## Band gap and mean nearest-neighbour distance for a set of crystals that contain hydrogen

This table covers 9 crystals that contain hydrogen. Its columns show the band gap and mean nearest-neighbour distance. Each value is the result of a calculation with SCAN, done in GPAW 26.7.0.

```
crystal           structure  band gap (eV)  mean nearest-neighbour distance (Å)
VH                rock salt           0.00                                 1.96
TiH2               fluorite           0.00                                 1.90
NaZnH3     cubic perovskite           0.00                                 1.96
BaLiH3     cubic perovskite           2.77                                 2.17
Cs2HBr               P4/mmm           3.50                                 3.51
NaH               rock salt           4.37                                 2.39
CsKGeH6O6                R3           4.57                                 1.27
Li2HCl                 R-3m           4.64                                 2.31
CsKHfH6O6                R3           5.49                                 1.30
```

Similar band gap does not mean similar mean nearest-neighbour distance. CsKGeH6O6 and Li2HCl show this, with a band gap of 4.57 eV and 4.64 eV but a mean nearest-neighbour distance of 1.27 Å and 2.31 Å. Does the mean nearest-neighbour distance follow the band gap here? Not in any clear way. 3 crystals in the table contain caesium. Their mean band gap is 4.52 eV. For the rest, it is 1.96 eV.